Below are 16 crystals that contain tungsten with their elastic constant C33 and Poisson's ratio. All values come from SevenNet-0 calculations run in SevenNet.

```
crystal            C33 (GPa)  Poisson's ratio
K2TiWO6 (P4/mmm)      265.44           0.2350
Li2HfWO6 (R3)         220.26           0.2436
Sr2WTeO8 (I-4)         88.29           0.3213
Ca2WTeO8 (I-4)        102.51           0.3638
TaWCN (P-6m2)         633.08           0.3654
V2CrWN4 (P-3m1)       580.88           0.3808
TaCo3Rh3W (P-4m2)     301.59           0.3836
Hf3TaW2N6 (P-6)       473.87           0.3841
Nb2W2C3 (I4/mmm)      443.38           0.3895
WSiC2 (P6_3mc)        358.20           0.3914
AlCo2W (P4/mmm)       328.15           0.3953
WSiC2 (P-4m2)         284.74           0.4103
WSi2 (P6_222)         247.74           0.4108
TaNbW2 (P4/mmm)       307.63           0.4165
TiTaW2 (P4/mmm)       267.83           0.4172
Ni2W3 (P4/mmm)        334.48           0.4343
```

The highest elastic constant C33 in the table belongs to TaWCN (633.08 GPa), the lowest to Sr2WTeO8 (88.29 GPa). No clear trend connects the Poisson's ratio with the elastic constant C33 here.